Below are the work function and density of states near the Fermi level for 7 films that contain silicon. I computed every value with PBEsol in VASP 6.6.1.

```
crystal,crystal structure,film,work function (eV),DOS within 0.2 eV of the Fermi level (states/eV per atom)
TiNiSi(100),Pnma,12.2 Å,4.768,0.57
CoRuSiGe(100),–,"14 Å, Ge at the surface",4.413,0.56
MoSiGe(100),Pnma,9.3 Å,4.971,0.53
PdSi(001),Pnma,9.2 Å,4.742,0.45
Pd2SiGe(100),P2_1,9.9 Å,4.590,0.34
ScCuSi(10-10),P-62m,16.4 Å,3.197,0.30
SiC(100),Ama2,4.3 Å,4.841,0.24
```

There is no clear trend linking the density of states near the Fermi level to the work function across these rows. TiNiSi(100) has the highest density of states near the Fermi level in the table (0.57 states/eV per atom), and SiC(100) has the lowest density of states near the Fermi level (0.24 states/eV per atom).